## Minimum direct gaps in a set of crystals of four elements

Listed below are 9 crystals of four elements together with their minimum direct gaps, as obtained from calculations with HSE06 in the unnamed code. Structural relaxation had been performed separately, with PBE, before the values reported here were computed. No calculation is involved in the mean atomic mass, which is fixed by the chemical formula.

| crystal | structure | mean atomic mass (u) | minimum direct gap (eV) |
|---|---|---|---|
| Sn4PbTe2S3 | R3m | 103.34 | 0.35 |
| Pb6Te2SeS3 | C2/m | 139.46 | 1.01 |
| Zr2HfGeO8 | Pmm2 | 46.80 | 2.28 |
| VGe2SbO6 | Amm2 | 41.40 | 2.60 |
| TiSnPb2O6 | I4mm | 67.70 | 3.31 |
| CsAgAuCl3 | Ama2 | 90.68 | 3.34 |
| ZnSnBi2O6 | Cm | 69.80 | 4.29 |
| KLuTi2O6 | Amm2 | 40.58 | 4.45 |
| YScSi2O7 | C2 | 27.46 | 6.68 |

The crystals YScSi2O7 and Sn4PbTe2S3 mark the two ends of the range in minimum direct gap, with 6.68 eV and 0.35 eV, respectively. In general, the mean atomic mass is lower where the minimum direct gap is larger. The trend does not hold for all pairs. The minimum direct gap of CsAgAuCl3 is larger than that of Zr2HfGeO8 (3.34 eV against 2.28 eV), but its mean atomic mass is higher (90.68 u against 46.80 u). ZnSnBi2O6 and VGe2SbO6 also depart from the tendency. The minimum direct gap of ZnSnBi2O6 is larger (4.29 eV compared with 2.60 eV), but its mean atomic mass is higher, at 69.80 u against 41.40 u for VGe2SbO6. For the rest of the table the mean minimum direct gap is 3.94 eV, whereas for the 3 crystals that contain lead it is 1.56 eV.